### Calculated densities of states near the Fermi level for crystals of space group P3m1 that contain iridium

Calculations with PBE, performed in CP2K, provide the densities of states near the Fermi level of the 8 crystals of space group P3m1 that contain iridium tabulated below. The column for mean atomic mass requires no calculation, since it is determined by the chemical formula.

| crystal | mean atomic mass (u) | DOS within 0.2 eV of the Fermi level (states/eV per atom) |
|---|---|---|
| NiIrRu2 | 113.3 | 1.051 |
| Pt2IrMo3Si3 | 106.1 | 0.424 |
| Ni2Pt2IrSi4 | 90.2 | 0.437 |
| TiAlIr | 89.0 | 1.046 |
| Al3CuIrMo3 | 78.1 | 0.535 |
| Al3CuIr | 67.3 | 0.202 |
| Al3CoNiIr | 65.1 | 0.406 |
| CoIrRuSi6 | 57.9 | 0.362 |

Crystals with a higher mean atomic mass tend to have a higher density of states near the Fermi level as well, although the relation is not strict. Against this tendency, Pt2IrMo3Si3 has a higher mean atomic mass than TiAlIr (106.1 u and 89.0 u) but a lower density of states near the Fermi level (0.424 states/eV per atom and 1.046 states/eV per atom).